The following values of mean nearest-neighbour distance, formation energy and density were obtained from PBE+D3(BJ) calculations in VASP 6.6.1 for 13 crystals that contain hafnium. The column of mean atomic mass requires no calculation, as it is determined by the formula.

| crystal | structure | mean nearest-neighbour distance (Å) | formation energy (eV/atom) | density (g/cm³) | mean atomic mass (u) |
|---|---|---|---|---|---|
| HfSnSe3S | Pm | 2.62 | −0.870 | 6.370 | 94.36 |
| ZrHf2Se3S3 | Cm | 2.58 | −1.509 | 6.260 | 86.81 |
| ZrHfCl8 | P-1 | 2.39 | −1.934 | 3.352 | 55.33 |
| HfTaW2Se8 | P-6m2 | 2.58 | −0.724 | 8.853 | 113.24 |
| Hf3Te4Se2 | P3m1 | 2.78 | −0.983 | 8.176 | 133.76 |
| Hf2Sn2Te4SeS3 | Pm | 2.67 | −0.702 | 6.441 | 106.66 |
| HfTiBr2N2 | P2_1/m | 2.24 | −1.668 | 5.846 | 69.03 |
| Hf2AlPd3Cl2 | I-4m2 | 2.57 | −0.861 | 8.168 | 96.77 |
| Zr2HfTiTe8 | P2/m | 2.83 | −0.814 | 7.167 | 119.13 |
| HfTiI8 | C2 | 2.71 | −1.146 | 5.490 | 124.16 |
| Hf2TiSe3S3 | P3m1 | 2.54 | −1.414 | 6.262 | 81.99 |
| ZrHf2TiCl16 | P1 | 2.35 | −1.868 | 3.302 | 53.16 |
| ZrHfNb2O8 | Pmm2 | 2.05 | −2.948 | 7.460 | 48.63 |

As a general tendency, the formation energy is higher where the mean atomic mass is higher. One exception concerns Hf3Te4Se2 and Hf2Sn2Te4SeS3. The mean atomic mass is higher for Hf3Te4Se2 (133.76 u) than for Hf2Sn2Te4SeS3 (106.66 u), while the formation energy of Hf3Te4Se2, at −0.983 eV/atom, is lower than that of Hf2Sn2Te4SeS3, at −0.702 eV/atom. Among these crystals, the formation energy of Hf2Sn2Te4SeS3 is the highest, at −0.702 eV/atom. That of ZrHfNb2O8 is the lowest, at −2.948 eV/atom. The 5 crystals that contain zirconium have a mean formation energy of −1.815 eV/atom, while the others have a mean of −1.046 eV/atom.